This table covers 10 crystals that contain carbon. Their band gaps were calculated in VASP 6.6.1 at the G0W0@PBE level. Before these calculations, the crystal structures were relaxed with PBE. Mean atomic masses come from the chemical formulas, not from the calculations.

\begin{tabular}{lrrr}
\hline
crystal & structure & mean atomic mass (u) & band gap (eV) \\
\hline
SiGePb2C4 & P3m1 & 70 & 0.79 \\
ScInCdC2 & P-4m2 & 59 & 0.58 \\
SiSnC2 & P3m1 & 43 & 1.63 \\
GeSiC2 & P-4m2 & 31 & 2.21 \\
SiGeC6 & P-4m2 & 22 & 2.10 \\
CaC2 & I4/mmm & 21 & 3.20 \\
SiC & wurtzite & 20 & 3.17 \\
SiC & P-6m2 & 20 & 1.29 \\
SiCO4 & I-4 & 17 & 9.81 \\
NaLiC2 & Imm2 & 13 & 5.68 \\
\hline
\end{tabular}

In this set, the band gap is largest for SiCO4 (9.81 eV) and smallest for ScInCdC2 (0.58 eV). Crystals with a larger band gap tend to have a lower mean atomic mass. Despite a band gap of 2.21 eV, larger than the 1.29 eV of SiC (P-6m2), GeSiC2 has a mean atomic mass of 31 u, which is higher than the 20 u of SiC (P-6m2).